### Crystals of space group I-4 that contain sulfur: band gaps

This table holds calculated band gaps for 10 crystals of space group I-4 that contain sulfur. The calculations used G0W0@PBE and were run in VASP 6.6.1. Structures were taken from an earlier relaxation with PBEsol. Mean atomic masses are given from the formula and are not calculation results.

| crystal | mean atomic mass (u) | band gap (eV) |
|---|---|---|
| SiPbS4 | 61 | 1.54 |
| TiSnS4 | 49 | 2.20 |
| Ga2HgS4 | 67 | 2.69 |
| ZrTiS4 | 45 | 2.83 |
| HfTiS4 | 59 | 3.01 |
| GeSnS4 | 53 | 3.21 |
| InPS4 | 46 | 3.55 |
| SiGeS4 | 38 | 3.80 |
| NaSrLiGeS4 | 40 | 4.05 |
| BeSO4 | 18 | 10.27 |

BeSO4 has the largest band gap in the table, at 10.27 eV. SiPbS4 has the smallest, at 1.54 eV. A larger band gap tends to go with a lower mean atomic mass. This is a tendency, not a strict rule. The tendency does not hold for HfTiS4 and TiSnS4. Here HfTiS4 has the larger band gap, 3.01 eV against 2.20 eV, but a higher mean atomic mass, 59 u against 49 u.